Single layers that contain oxygen: mean nearest-neighbour distance, minimum direct gap and effective electron mass

Below, 7 single layers that contain oxygen are listed together with their mean nearest-neighbour distance, minimum direct gap and effective electron mass. All values were computed in the unnamed code with PBE.

```
crystal,mean nearest-neighbour distance (Å),minimum direct gap (eV),electron mass (mₑ)
Ge5SnO6,2.010,2.9,0.89
ZnPb2O3,2.181,1.9,0.46
Sr5SnO6,2.319,1.1,1.41
ZnGe2O3,2.053,2.1,0.86
SnPb5O6,2.292,2.2,0.49
Ba5SnO6,2.405,0.8,1.06
Cd5SnO6,2.199,1.7,0.65
```

With 2.9 eV, Ge5SnO6 has the largest minimum direct gap of all entries, whereas the minimum direct gap of Ba5SnO6, 0.8 eV, is the smallest. A larger mean nearest-neighbour distance is, for most entries, accompanied by a smaller minimum direct gap. One exception concerns SnPb5O6 and ZnPb2O3. The mean nearest-neighbour distance is larger for SnPb5O6 (2.292 Å) than for ZnPb2O3 (2.181 Å), whereas the minimum direct gap is larger for SnPb5O6 (2.2 eV) than for ZnPb2O3 (1.9 eV).